### Crystals of three elements: volume per atom, formation energy and density

We calculated the volume per atom, formation energy and density of 12 crystals of three elements with PBE. The calculations were run in VASP 6.6.1. The results are in the table. The mean atomic mass is fixed by the formula. The calculations do not change it.

| crystal | volume per atom (Å³) | formation energy (eV/atom) | density (g/cm³) | mean atomic mass (u) |
|---|---|---|---|---|
| ZnGeN2 (P-6m2) | 11.521 | 0.3688 | 5.98 | 41.5 |
| BC2O (P222_1) | 7.271 | 0.0345 | 2.90 | 12.7 |
| Al6NiAg (P-6m2) | 16.586 | -0.0144 | 4.11 | 41.1 |
| HfTiC2 (Cmmm) | 12.130 | -0.0671 | 8.57 | 62.6 |
| Mn3GeC (Pm-3m) | 10.884 | -0.1061 | 7.61 | 49.9 |
| MnPbTe2 (C2/m) | 29.476 | -0.2228 | 7.29 | 129.3 |
| SrAl3Ga (Cmme) | 22.323 | -0.2720 | 3.55 | 47.7 |
| CdHg4Se5 (I-4m2) | 30.630 | -0.2850 | 7.10 | 131.0 |
| Pb2TeO (R-3m) | 25.606 | -0.5500 | 9.05 | 139.5 |
| GeNi2O4 (spinel) | 10.268 | -1.1073 | 5.87 | 36.3 |
| NdGaO3 (cubic perovskite) | 11.666 | -2.4612 | 7.46 | 52.4 |
| ZrGeO4 (P4/nbm) | 10.597 | -2.5099 | 5.95 | 38.0 |

Pb2TeO has the highest density in the table, at 9.05 g/cm³. BC2O has the lowest density, at 2.90 g/cm³. In most cases, a higher mean atomic mass goes with a higher density. There may be exceptions. An exception is SrAl3Ga. Its mean atomic mass is higher than that of ZrGeO4, at 47.7 u against 38.0 u. Its density is lower, though, at 3.55 g/cm³ against 5.95 g/cm³. The volume per atom is 22.323 Å³ for SrAl3Ga. For ZrGeO4 it is 10.597 Å³. This larger volume makes SrAl3Ga less dense, although its atoms are heavier.